## Crystals of space group P6_3/mcm that contain antimony: calculated volume per atom and lattice parameter c

The following table gives volume per atom and lattice parameter c for 8 crystals of space group P6_3/mcm that contain antimony. The values were obtained with MACE-MPA-0, as implemented in MACE 0.3.16. Mean atomic masses are obtained from the chemical formula, not from the calculations.

```
crystal   volume per atom (Å³)  mean atomic mass (u)  c (Å)
Zr5SiSb3                 21.08                    94   5.82
Sc5NiSb3                 21.26                    72   5.95
Sc5CoSb3                 21.29                    72   5.94
Zr5Sb3As                 21.36                   100   5.93
Sc5FeSb3                 21.47                    72   5.95
Sc5PtSb3                 21.75                    87   6.00
Zr5Bi3Sb                 23.36                   134   6.08
La5Sb3                   32.80                   132   6.64
```

Of the crystals listed, La5Sb3 has the largest volume per atom (32.80 Å³) and Zr5SiSb3 the smallest (21.08 Å³). Crystals with a larger volume per atom mostly have a larger lattice parameter c as well. The tendency fails for Zr5Sb3As and Sc5NiSb3. Although Zr5Sb3As has the larger volume per atom, 21.36 Å³ against 21.26 Å³, its lattice parameter c of 5.93 Å is smaller than the 5.95 Å of Sc5NiSb3.